Results for point defects in crystals that contain selenium: outward shift of the neighbours, maximum shift of a host atom and defect formation energy

The outward shift of the neighbours, maximum shift of a host atom and defect formation energy reported here for 16 point defects in crystals that contain selenium are calculated values. They were obtained with GPAW, using PBE+D3(BJ).

| crystal | crystal structure | defect | mean outward shift of neighbours (Å) | max. shift of a host atom (Å) | defect formation energy (eV) |
|---|---|---|---|---|---|
| MoSeS | Cm | Mo vacancy (site 2 of 3), cell of 26 atoms | 0.0 | 0.241 | 6.73 |
| WMoSe2S2 | P3m1 | S-on-W antisite, cell of 24 atoms | 0.1 | 0.140 | 5.51 |
| Mo4TeSe7 | Pm | Mo vacancy (site 2 of 4), cell of 23 atoms | −0.1 | 0.367 | 4.67 |
| TiSnSe4 | P-3m1 | Se vacancy (next to 3 Ti), cell of 23 atoms | 0.3 | 0.294 | 2.57 |
| Ga3InTeSe3 | P1 | Se vacancy (site 6 of 6), cell of 31 atoms | −0.3 | 0.314 | 2.13 |
| Ga4Te3Se | P3m1 | Ga-on-Te antisite (site 1 of 3), +2.25% biaxial strain in the (0001) plane, cell of 32 atoms | 0.0 | 0.075 | 2.02 |
| GaInSe2 | R3m | Se vacancy (next to 3 In), −1.6% biaxial strain in the (0001) plane, cell of 27 atoms | −0.3 | 0.375 | 1.55 |
| Sn2SeS3 | P3m1 | Se vacancy, +1% biaxial strain in the (0001) plane, cell of 23 atoms | 0.0 | 0.588 | 1.47 |
| ZnSnSe2 | R3m | Sn-on-Se antisite (next to 3 Sn), cell of 28 atoms | −0.1 | 0.122 | 1.36 |
| VSe2 | CdI2 type | Se vacancy, cell of 23 atoms | 0.3 | 0.380 | 1.26 |
| Sn3SeS5 | P3m1 | Se-on-S antisite (site 5 of 5), cell of 36 atoms | 0.0 | 0.047 | 0.31 |
| Bi4Sb2Te5Se | P3m1 | Sb-on-Bi antisite (site 3 of 4), cell of 36 atoms | 0.0 | 0.072 | 0.29 |
| Sn2Se3S | C2/m | S-on-Se antisite (site 2 of 3), cell of 24 atoms | 0.0 | 0.040 | −0.23 |
| In4Se3S | P3m1 | S-on-Se antisite (site 1 of 3), cell of 32 atoms | 0.0 | 0.034 | −0.25 |
| Ga2In2SeS3 | P3m1 | S-on-Se antisite, +1.5% biaxial strain in the (0001) plane, cell of 32 atoms | 0.0 | 0.025 | −0.35 |
| NbWSe4 | P-6m2 | Nb-on-W antisite, cell of 24 atoms | 0.0 | 0.029 | −0.90 |

The largest maximum shift of a host atom in the table is found for the Se vacancy in Sn2SeS3, at 0.588 Å, and the smallest for the S-on-Se antisite in Ga2In2SeS3, at 0.025 Å. The maximum shifts of a host atom and defect formation energies in the table are broadly correlated: crystals with a larger maximum shift of a host atom mostly show a higher defect formation energy. Counter to this tendency, the defect formation energy of the Se vacancy in Sn2SeS3 (1.47 eV) is lower than that of the Mo vacancy in MoSeS (6.73 eV), even though the maximum shift of a host atom of the Se vacancy in Sn2SeS3 is larger (0.588 Å vs 0.241 Å). The Se vacancy in VSe2 and the S-on-W antisite in WMoSe2S2 constitute a further exception. The maximum shift of a host atom of the Se vacancy in VSe2 (0.380 Å) is larger than that of the S-on-W antisite in WMoSe2S2 (0.140 Å), but its defect formation energy (1.26 eV) is lower than that of the S-on-W antisite in WMoSe2S2 (5.51 eV). The defects considered carry no charge, and the pure elements were taken as the reservoirs for exchanged atoms.